Listed below are 10 point defects in crystals that contain sulfur together with their gap between filled and empty levels and maximum atomic spin moment. These quantities were computed at the DD-r2SCANH level, and VASP 6.6.1 was used for all calculations. All calculations were performed on geometries previously relaxed with r2SCAN.

| crystal | crystal structure | defect | gap between filled and empty levels (eV) | max. spin moment of an atom (μB) |
|---|---|---|---|---|
| SiS2 | I-42d | Ga-doped, cell of 24 atoms | 0.427 | 0.1 |
| SnS2 | I-42d | Bi-doped, cell of 30 atoms | 1.552 | 0.2 |
| Cu2SiS3 | Cmc2_1 | Cl-doped, cell of 36 atoms | 1.368 | 0.2 |
| Ga2Ag2TeS3 | C2 | P-doped, cell of 32 atoms | 0.000 | 0.2 |
| CdCu2GeS4 | Pmn2_1 | Br-doped, cell of 32 atoms | 0.947 | 0.2 |
| Sc2S3 | Fddd | Bi-doped, cell of 40 atoms | 0.000 | 0.3 |
| BiAs2S4 | P1 | Te-doped, cell of 28 atoms | 0.957 | 0.4 |
| CdS | wurtzite | Ge-doped, cell of 48 atoms | 1.660 | 0.5 |
| CuCSN | R3m | 25% Co | 3.336 | 1.9 |
| ZnS | wurtzite | 25% Cr | 0.000 | 3.8 |

No consistent trend linking the maximum atomic spin moment to the gap between filled and empty levels can be identified from the values listed. The mean gap between filled and empty levels amounts to 1.884 eV for the 3 crystals that contain copper and to 0.657 eV for the others.